The following table summarises calculated density of states near the Fermi level, net spin moment per atom and degree of spin polarisation near the Fermi level for 10 crystals of space group P-4m2, obtained with PBE in GPAW. Before these calculations, the structures were relaxed with a different method, PBEsol. The mean atomic mass given in the table is not a calculated result but follows directly from the chemical formula.

| crystal | DOS within 0.2 eV of the Fermi level (states/eV per atom) | mean atomic mass (u) | net moment per atom (μB) | degree of spin polarisation (%) |
|---|---|---|---|---|
| CeIn3Hg2Rh | 1.216 | 141.2 | 0.1 | 54.8 |
| AlFeCu3Pd3 | 0.585 | 74.1 | 0.5 | 59.9 |
| Mn3Ga2Co3 | 1.125 | 60.1 | 1.3 | 24.5 |
| V2AgSb3 | 0.536 | 95.8 | 0.3 | 6.9 |
| Mn3Co3Sn2 | 1.150 | 72.4 | 1.5 | 49.6 |
| CrAl2FeGe2 | 0.419 | 51.2 | 0.5 | 28.4 |
| Co3Cu3Pt2 | 1.094 | 94.7 | 0.8 | 65.7 |
| MnAl2FeSn2 | 0.677 | 67.0 | 0.4 | 56.9 |
| TiTaO4 | 0.717 | 48.8 | 0.2 | 83.9 |
| FeCo3Cu3Mo | 1.013 | 64.9 | 0.6 | 29.3 |

Neither a rising nor a falling tendency of the net spin moment per atom with the degree of spin polarisation near the Fermi level can be made out in these data. Among all entries, the highest degree of spin polarisation near the Fermi level is found for TiTaO4 and the lowest degree of spin polarisation near the Fermi level for V2AgSb3, with values of 83.9 % and 6.9 % respectively.

Some of these crystals exist only on paper, and calculations of this kind do not reveal whether they can be made.